The table lists 12 films that contain copper with their work function and density of states near the Fermi level. All values were calculated with r2SCAN in VASP 6.6.1. The crystal structures had been relaxed beforehand with PBEsol.

<table>
<tr><th>crystal</th><th>crystal structure</th><th>film</th><th>work function (eV)</th><th>DOS within 0.2 eV of the Fermi level (states/eV per atom)</th></tr>
<tr><td>TlCu2S2(101)</td><td>I4/mmm</td><td>3.6 Å</td><td>5.25</td><td>0.3</td></tr>
<tr><td>CuAu(110)</td><td>P4/mmm</td><td>4.0 Å</td><td>5.14</td><td>0.3</td></tr>
<tr><td>Al4Cu5Ir(010)</td><td>C2/m</td><td>8.0 Å</td><td>4.75</td><td>0.4</td></tr>
<tr><td>Al2CuRu(110)</td><td>Cmme</td><td>6.4 Å</td><td>4.74</td><td>0.5</td></tr>
<tr><td>Cu3Sn(100)</td><td>Pmmn</td><td>4.3 Å</td><td>4.59</td><td>0.5</td></tr>
<tr><td>MnCu2Sn(001)</td><td>Cmcm</td><td>6.5 Å</td><td>4.41</td><td>0.4</td></tr>
<tr><td>ZrCuSi2(100)</td><td>P4/nmm</td><td>7.3 Å</td><td>4.37</td><td>0.5</td></tr>
<tr><td>AlCoCu(110)</td><td>half-Heusler</td><td>7.7 Å</td><td>4.25</td><td>0.5</td></tr>
<tr><td>YCu2Si2(100)</td><td>–</td><td>8 Å, Cu at the surface</td><td>4.20</td><td>0.4</td></tr>
<tr><td>Co2NiCu2(001)</td><td>Immm</td><td>12.4 Å</td><td>4.17</td><td>0.9</td></tr>
<tr><td>AlCuAg(010)</td><td>Imm2</td><td>7.9 Å</td><td>4.06</td><td>0.3</td></tr>
<tr><td>YCuAs2(100)</td><td>P4/nmm</td><td>7.7 Å</td><td>4.00</td><td>0.3</td></tr>
</table>

At the top of the range lies TlCu2S2(101), with a work function of 5.25 eV. At the bottom lies YCuAs2(100), with 4.00 eV. Here the work function does not follow the density of states near the Fermi level in any clear way.